## Results of a calculation of maximum atomic spin moment and surface energy for films with (100) faces

The following table gives calculated values of maximum atomic spin moment and surface energy for 7 films with (100) faces. The calculations were carried out in Quantum ESPRESSO at the PBE level.

| crystal | crystal structure | film | max. spin moment of an atom (μB) | surface energy (J/m²) |
|---|---|---|---|---|
| FeCoB2(100) | Pmn2_1 | 7.5 Å | 1.972 | 2.991 |
| FeCoNi(100) | I4mm | 5.0 Å | 2.887 | 2.361 |
| MnGaNi2(100) | I4/mmm | 5.7 Å | 3.785 | 1.730 |
| CaCo2As2(100) | I4/mmm | 6.0 Å | 0.002 | 1.135 |
| CaMnO3(100) | Pnma | 8.0 Å | 2.303 | 0.958 |
| Sr2CoReO6(100) | I4/m | 8.4 Å | 2.228 | 0.881 |
| MnGeSn(100) | P4/nmm | 4.3 Å | 3.444 | 0.716 |

The values of maximum atomic spin moment give no useful indication of the surface energy within this set of crystals. Of all the crystals listed, FeCoB2(100) shows the highest surface energy (2.991 J/m²) and MnGeSn(100) the lowest (0.716 J/m²).